Maximum atomic spin moments of crystals of space group P6/mmm

The table holds maximum atomic spin moments for 12 crystals of space group P6/mmm. The values come from PBEsol calculations run in FLEUR. The crystal structures were relaxed beforehand with PBE. The mean atomic mass is not a calculated result. It follows from the formula.

```
crystal      max. spin moment of an atom (μB)  mean atomic mass (u)
CoCu2Ag                                   1.7                  73.5
TiFe6Ge6                                  1.8                  63.0
NbFe6Ge6                                  1.9                  66.4
CoAgRu2                                   1.9                  92.2
FeCoSn2                                   2.0                  88.0
ScMn6Ge6                                  2.0                  62.3
ScMn6Ge2Sn4                               2.2                  76.5
LuMn6Ge2Sn4                               2.2                  86.5
HfMn6Ge2Sn4                               2.2                  86.8
ErZn5                                     2.4                  82.4
EuAl9Co2                                  6.7                  42.7
Gd2O3                                     6.9                  72.5
```

The largest maximum atomic spin moment in the table belongs to Gd2O3 (6.9 μB), the smallest to CoCu2Ag (1.7 μB). Here maximum atomic spin moment and mean atomic mass vary without a clear connection.